Listed here are gap between filled and empty levels and defect formation energy for 18 point defects in crystals that contain cadmium. The values were obtained from calculations with r2SCAN in the unnamed code.

| crystal | crystal structure | defect | gap between filled and empty levels (eV) | defect formation energy (eV) |
|---|---|---|---|---|
| Zn3CdAs8 | C222 | As vacancy (next to 2 As, 1 Cd and 1 Zn), cell of 23 atoms | 0.00 | 1.7 |
| ScInCdO4 | R3m | Sc-on-Cd antisite, cell of 49 atoms | 0.00 | −5.4 |
| Ga2CdO4 | spinel | Ga vacancy, cell of 27 atoms | 0.00 | 9.5 |
| CaCdSi2O6 | C2/c | Cd vacancy, cell of 39 atoms | 0.00 | 6.4 |
| Cd3HgTe2SeS | Cm | Hg vacancy, cell of 31 atoms | 0.00 | 2.2 |
| Zn2CdO3 | P6_3mc | Zn vacancy (site 1 of 2), cell of 47 atoms | 0.05 | 5.9 |
| Cd6SnO8 | Fm-3m | O interstitial, cell of 31 atoms | 0.35 | 1.6 |
| CdO | P4_2/mnm | O interstitial, cell of 33 atoms | 0.37 | 0.9 |
| Zn3CdO4 | P3m1 | O vacancy (site 2 of 4), cell of 31 atoms | 0.46 | 4.3 |
| Cd6TeSe5 | P3m1 | Se vacancy (site 2 of 5), cell of 35 atoms | 0.49 | 3.1 |
| Zn2CdHg3Se3S3 | P31m | S-on-Se antisite, cell of 36 atoms | 0.54 | −0.1 |
| HgCdTe2 | Cm | Te vacancy (site 6 of 6), cell of 35 atoms | 0.72 | 1.7 |
| Zn2Cd2HgS5 | R3m | O interstitial, cell of 31 atoms | 0.92 | 0.0 |
| Ga4CdO7 | C2/c | Ga vacancy (site 2 of 2), cell of 23 atoms | 1.02 | 10.1 |
| Cd2SeS | I-42d | He interstitial, cell of 41 atoms | 1.31 | 0.5 |
| Cd5SeS4 | R3m | S vacancy (site 1 of 4), cell of 29 atoms | 1.43 | 3.1 |
| Cd3Se2S | Cm | S vacancy (site 1 of 2), cell of 35 atoms | 1.71 | 3.1 |
| MgCdSeS | P3m1 | S-on-Se antisite, cell of 36 atoms | 2.00 | −0.3 |

Among the listed crystals, 7 contain sulfur. Their mean gap between filled and empty levels is 1.13 eV, compared with 0.31 eV for the rest. The defect formation energy and the gap between filled and empty levels do not appear to be related in any clear way here.

All defects are taken as neutral. Their energies refer to atoms exchanged with the pure elements.